Density, maximum zone-centre phonon frequency without LO shift and mean nearest-neighbour distance of crystals that contain indium

The density, maximum zone-centre phonon frequency without LO shift and mean nearest-neighbour distance in this table come from PET-MAD-S 1.6 calculations in UPET and cover 11 crystals that contain indium. The mean atomic mass column comes from the chemical formula alone.

| crystal | structure | density (g/cm³) | max. phonon at Γ, no LO shift (cm⁻¹) | mean atomic mass (u) | mean nearest-neighbour distance (Å) |
|---|---|---|---|---|---|
| YGa2InN4 | Pmmm | 7.07 | 683.69 | 50 | 2.24 |
| InAlSb2 | P3m1 | 4.97 | 310.07 | 96 | 2.73 |
| In3BN4 | Pm | 6.61 | 1046.56 | 51 | 1.87 |
| AlIn4SbAs5P | Cm | 5.04 | 433.06 | 84 | 2.55 |
| Mg2InN | Cmcm | 4.36 | 572.06 | 44 | 2.31 |
| Y2GaInN4 | I-4m2 | 6.67 | 599.16 | 52 | 2.18 |
| LaV2InO8 | I-4m2 | 4.89 | 912.47 | 40 | 1.81 |
| In2BrCl | P4/mmm | 4.85 | 129.17 | 86 | 3.35 |
| CaIn2O4 | spinel | 5.56 | 601.00 | 48 | 2.20 |
| InCu | P4/mmm | 8.79 | 146.29 | 89 | 2.83 |
| LiInO2 | I4_1/amd | 5.85 | 566.74 | 38 | 2.17 |

Where the mean nearest-neighbour distance is larger, the maximum zone-centre phonon frequency without LO shift is usually lower. One case against the trend: for YGa2InN4 the mean nearest-neighbour distance is 2.24 Å and the maximum zone-centre phonon frequency without LO shift is 683.69 cm⁻¹, for LiInO2 the mean nearest-neighbour distance is 2.17 Å and the maximum zone-centre phonon frequency without LO shift is 566.74 cm⁻¹. The larger mean nearest-neighbour distance here comes with the higher maximum zone-centre phonon frequency without LO shift.